Table of band gap and volume per atom for crystals of space group Fmm2

The table lists band gap and volume per atom for 8 crystals of space group Fmm2, calculated with r2SCAN in the unnamed code.

```json
[
  {"crystal": "HfTa3Si2", "band gap (eV)": 0.0, "volume per atom (Å³)": 16.5},
  {"crystal": "Cs2InAgBr3Cl3", "band gap (eV)": 1.1, "volume per atom (Å³)": 31.5},
  {"crystal": "Zr3WSi2", "band gap (eV)": 0.0, "volume per atom (Å³)": 17.8},
  {"crystal": "Tl4SeS3", "band gap (eV)": 0.7, "volume per atom (Å³)": 27.5},
  {"crystal": "Ta2V2CN3", "band gap (eV)": 0.0, "volume per atom (Å³)": 9.9},
  {"crystal": "Pb2SeS3", "band gap (eV)": 0.2, "volume per atom (Å³)": 24.7},
  {"crystal": "TiTa3Si2", "band gap (eV)": 0.0, "volume per atom (Å³)": 15.8},
  {"crystal": "TiZnCu2Se2S2", "band gap (eV)": 0.6, "volume per atom (Å³)": 20.3}
]
```

If the table is split, the 3 crystals that contain silicon come to a mean band gap of 0.0 eV, the rest to 0.5 eV. In this table, a larger volume per atom usually comes with a larger band gap. Not every pair fits. Although the volume per atom of Pb2SeS3 is larger than that of TiZnCu2Se2S2 (24.7 Å³, 20.3 Å³), its band gap, 0.2 eV, is smaller than the 0.6 eV of TiZnCu2Se2S2.